**Summary of shear modulus, volume per atom and elastic constant C11 in crystals that contain antimony**

The table lists shear modulus, volume per atom and elastic constant C11 for 13 crystals that contain antimony, calculated with PBE in VASP.

| crystal | shear modulus (GPa) | volume per atom (Å³) | C11 (GPa) |
|---|---|---|---|
| In4Sb3As (P-43m) | 19.51 | 34.72 | 57.03 |
| ScAlSb2 (R3m) | 9.05 | 33.18 | 60.40 |
| Al2Ga3InSb6 (P3m1) | 25.75 | 31.17 | 82.13 |
| Al2In3SbAs4 (R3m) | 17.81 | 28.37 | 73.64 |
| Al3In2SbAs4 (R3m) | 30.58 | 27.17 | 100.58 |
| Na3SbSe4 (I-43m) | 6.03 | 27.01 | 31.35 |
| Ca4BiSbO (I4mm) | 29.38 | 26.61 | 94.66 |
| Al2Ga2SbAs3 (R3m) | 29.21 | 25.26 | 96.04 |
| Ga2SbP (P-4m2) | 36.49 | 25.19 | 110.31 |
| Zr2Rh2BiSb (R3m) | 57.25 | 21.68 | 207.07 |
| TaFeSb (half-Heusler) | 88.66 | 17.58 | 326.94 |
| NaSbO3 (cubic perovskite) | 104.43 | 12.43 | 347.56 |
| Li2TaSbO6 (R-3) | 103.42 | 10.80 | 273.55 |

NaSbO3 shows the highest elastic constant C11 here (347.56 GPa), while Na3SbSe4 shows the lowest (31.35 GPa). Where the shear modulus is higher, the elastic constant C11 is usually higher too.

Compared with ScAlSb2, In4Sb3As has a higher shear modulus (19.51 GPa, 9.05 GPa) and still a lower elastic constant C11 (57.03 GPa, 60.40 GPa). For the 3 entries that contain oxygen, the mean elastic constant C11 comes to 238.59 GPa, compared with 114.55 GPa for the rest.

With PBE, volumes usually come out slightly larger than measured and densities slightly too low.